For 10 crystals of space group R-3, the table gives the refractive index, Poisson's ratio and minimum optical phonon frequency as calculated with PBEsol. The calculations were run in VASP.

| crystal | long-wavelength refractive index | Poisson's ratio | min. optical phonon at Γ (cm⁻¹) |
|---|---|---|---|
| Li2TaNbO6 | 2.43 | 0.2267 | -81.12 |
| Li8GeO6 | 1.82 | 0.2379 | 204.57 |
| Li2NbBiO6 | 2.56 | 0.2482 | 127.27 |
| CaMgSi2O6 | 1.71 | 0.2556 | 157.44 |
| KAlC2O6 | 1.61 | 0.2569 | 125.30 |
| LiBrF6 | 1.50 | 0.2697 | -115.53 |
| Na2NbSbO6 | 2.17 | 0.2960 | 73.35 |
| La2HfPbO6 | 2.29 | 0.2981 | 77.32 |
| GaInO3 | 2.19 | 0.3258 | 131.76 |
| LiBiO3 | 2.25 | 0.3613 | 88.41 |

At 204.57 cm⁻¹, the minimum optical phonon frequency of Li8GeO6 is the highest in this set, while LiBrF6 has the lowest minimum optical phonon frequency, -115.53 cm⁻¹. The values in the table do not show any clear tendency linking the Poisson's ratio with the minimum optical phonon frequency. The phonon table lists imaginary frequencies as negative numbers. Any negative value therefore indicates that the structure, as it stands, is not stable.